The table gives calculated density of states near the Fermi level and Fermi velocity for 6 elemental crystals. The calculations were done in VASP at the RPBE level. The structures we used were relaxed beforehand with a different method, PBE.

| crystal | structure | DOS within 0.2 eV of the Fermi level (states/eV per atom) | mean Fermi velocity (×10⁵ m/s) |
|---|---|---|---|
| W | bcc | 0.452 | 8.058 |
| Y | hcp | 1.978 | 2.587 |
| K | bcc | 0.744 | 8.277 |
| Ir | hcp | 1.221 | 5.127 |
| Na | hcp | 0.471 | 10.515 |
| Mo | bcc | 0.625 | 7.864 |

The Fermi velocity ranges from 2.587 ×10⁵ m/s for Y up to 10.515 ×10⁵ m/s for Na. Most of the time, the crystals whose Fermi velocity is higher are the ones whose density of states near the Fermi level is lower. K and W depart from this pattern. The Fermi velocity is higher for K (8.277 ×10⁵ m/s) than for W (8.058 ×10⁵ m/s), yet the density of states near the Fermi level of K, at 0.744 states/eV per atom, is higher than the 0.452 states/eV per atom found for W.